**Calculated values for crystals that contain sodium: Fermi velocity and volume per atom**

Here we turn to 7 crystals that contain sodium. Their Fermi velocity and volume per atom, as listed in the table, come from calculations with PBEsol performed in Quantum ESPRESSO.

| crystal | structure | mean Fermi velocity (×10⁵ m/s) | volume per atom (Å³) |
|---|---|---|---|
| NaVO2 | R-3m | 0.93 | 10.22 |
| NaCdO2 | R-3m | 1.17 | 12.76 |
| NaNiO2 | R-3m | 1.34 | 9.76 |
| Na2AgN | P4/mmm | 2.38 | 23.30 |
| Na3In | I4/mmm | 5.80 | 28.64 |
| NaPb | R-3m | 7.80 | 28.38 |
| NaPb | P4/mmm | 10.46 | 27.51 |

Within this set, Na3In shows the largest volume per atom and NaNiO2 the smallest. A larger volume per atom generally goes along with a higher Fermi velocity in this table. Counter to this trend, the volume per atom of Na3In (28.64 Å³) is larger than that of NaPb (P4/mmm) (27.51 Å³), and yet the Fermi velocity of Na3In (5.80 ×10⁵ m/s) is lower than that of NaPb (P4/mmm) (10.46 ×10⁵ m/s). Splitting the table, one finds a mean volume per atom of 10.91 Å³ among the 3 crystals that contain oxygen and of 26.96 Å³ among the others.